## Films that contain magnesium compared by surface energy and mean nearest-neighbour distance

The table below lists 14 films that contain magnesium with their surface energy and mean nearest-neighbour distance, all of them calculated with PET-OMAD-S in UPET 0.3.1.

| crystal | crystal structure | film | surface energy (J/m²) | mean nearest-neighbour distance (Å) |
|---|---|---|---|---|
| MgWO4(001) | P2/c | 7.5 Å | 1.30 | 1.848 |
| MgCN2(11-20) | P6_3/mmc | 4.9 Å | 0.83 | 1.436 |
| MgZnO2(100) | Pmn2_1 | 6.6 Å | 1.24 | 1.905 |
| MgZnCdTe3(10-10) | P6_3mc | 3.9 Å | 0.25 | 2.656 |
| MgCdSe2(11-20) | P3m1 | 4.3 Å | 0.34 | 2.531 |
| SrMgSe2(110) | P4/mmm | 8.9 Å | 0.27 | 2.796 |
| MgZn2CdO4(010) | Amm2 | 3.9 Å | 2.65 | 1.943 |
| MgSc2GeO6(010) | P2_1/c | 10.6 Å | 1.49 | 1.920 |
| MgScGaO4(11-20) | R3m | 8.3 Å | 1.23 | 1.935 |
| MgPb3S4(10-10) | R-3m | 3.5 Å | 0.49 | 2.564 |
| Mg2Pt(101) | I4/mcm | 18.9 Å | 1.14 | 2.666 |
| MgCuSn(110) | half-Heusler | 6.5 Å | 0.95 | 2.602 |
| MgO(001) | rock salt | 8.4 Å | 0.98 | 2.101 |
| Mg2CdHgTe4(11-20) | P3m1 | 6.9 Å | 0.27 | 2.749 |

If you sort by surface energy, the mean nearest-neighbour distances tend to drop as you go, so a higher surface energy mostly goes with a smaller mean nearest-neighbour distance. The tendency does not hold for every pair. MgZn2CdO4(010) has the higher surface energy (2.65 J/m² against 0.83 J/m² for MgCN2(11-20)), yet its mean nearest-neighbour distance of 1.943 Å is larger than that of MgCN2(11-20), at 1.436 Å. Another exception shows up when you put Mg2Pt(101) next to MgCdSe2(11-20). The surface energy of Mg2Pt(101) is higher, 1.14 J/m² to 0.34 J/m², while its mean nearest-neighbour distance is larger, 2.666 Å to 2.531 Å.